## Computed degree of spin polarisation near the Fermi level and net spin moment per atom for crystals that contain cobalt

The table lists the degree of spin polarisation near the Fermi level and net spin moment per atom of 12 crystals that contain cobalt, calculated with WC in SIESTA. A relaxation with PBEsol precedes these calculations and supplies the crystal structures. The formula alone fixes the mean atomic mass, so this column is not a calculated result.

```
crystal	mean atomic mass (u)	degree of spin polarisation (%)	net moment per atom (μB)
YCo5 (P6/mmm)	63.9	76.6	1.16
Fe2CoNi (P4/mmm)	57.3	74.9	1.98
Co2Ni5 (Immm)	58.8	74.6	0.92
CoNi2 (CdI2 type)	58.8	73.2	1.00
CoNi6Pt (P4/mmm)	75.8	72.0	0.75
Co2Ni2PdPt3 (P4mm)	115.9	64.1	0.83
Fe2CoNi5 (Pmmm)	58.0	54.5	1.30
CaCoNiAs2 (I-4m2)	61.5	33.0	0.16
BaCo2As2 (I4/mmm)	81.0	26.7	0.14
MnCo2Ni2Pt3 (P4mm)	109.4	18.3	0.84
MnFe3Co2 (P4/mmm)	56.7	12.4	2.01
Co3Pt2Re3 (Amm2)	140.7	11.3	0.55
```

Where the net spin moment per atom is larger, the mean atomic mass is mostly lower. MnCo2Ni2Pt3 departs from this tendency: its net spin moment per atom is larger than that of CaCoNiAs2 (0.84 μB against 0.16 μB), yet its mean atomic mass is higher (109.4 u against 61.5 u).